# A table of elastic constant C11, elastic constant C44 and longitudinal speed of sound for elemental crystals

For 11 elemental crystals, the following table gives the elastic constant C11, elastic constant C44 and longitudinal speed of sound as calculated with PBE+D3(BJ) in VASP.

```
crystal,C11 (GPa),C44 (GPa),longitudinal speed of sound (km/s)
C (diamond),1066.2,573.69,18.00
S (Pm-3m),141.7,12.33,6.06
Ge (diamond),107.5,55.94,4.90
As (Pm-3m),197.4,25.39,4.72
S (P3_121),14.0,11.72,3.58
Sb (R-3m),101.8,45.26,3.54
Sn (diamond),58.9,26.29,3.48
Te (P3_121),55.3,47.53,3.22
Te (P3_221),54.7,47.71,3.21
Se (P3_121),35.9,37.35,3.14
In (I4/mmm),50.8,12.89,2.55
```

Of all the crystals in the table, C has the highest longitudinal speed of sound at 18.00 km/s, while In has the lowest longitudinal speed of sound at 2.55 km/s. A higher longitudinal speed of sound mostly goes with a higher elastic constant C11 here, although the trend is not strict. Not all crystals follow this pattern. The longitudinal speed of sound is higher for S (P3_121) (3.58 km/s) than for Te (P3_121) (3.22 km/s), whereas the elastic constant C11 of S (P3_121) (14.0 GPa) is lower than that of Te (P3_121) (55.3 GPa).